For 11 crystals of three elements, the Poisson's ratio and volume per atom given below were calculated with PBE using the unnamed code.

```
crystal,Poisson's ratio,volume per atom (Å³)
GaPO4 (I-4),0.1995,15.594
ZrTeO (P2_13),0.3469,18.831
Mg3Te2Se (P3m1),0.3368,31.829
Ta4Co7Ge6 (Im-3m),0.3100,13.580
Cu3Au5Sn8 (C2/m),0.3499,22.090
AlCuAg (I4mm),0.3712,14.790
AlIn3Sb4 (Cm),0.2734,34.796
Sr3AlN3 (P6_3/m),0.2492,19.506
Ga2Te2S (Cc),0.2740,30.398
Li2MgSb (P4/mmm),0.1750,19.708
Mg3CdO4 (P2/m),0.2533,10.743
```

AlIn3Sb4 has the largest volume per atom in the table, 34.796 Å³, and Mg3CdO4 the smallest, 10.743 Å³. Knowing the volume per atom of a crystal in this table says little about its Poisson's ratio. Of the crystals listed, 3 contain oxygen. Their mean volume per atom is 15.056 Å³, compared with 23.337 Å³ for the others.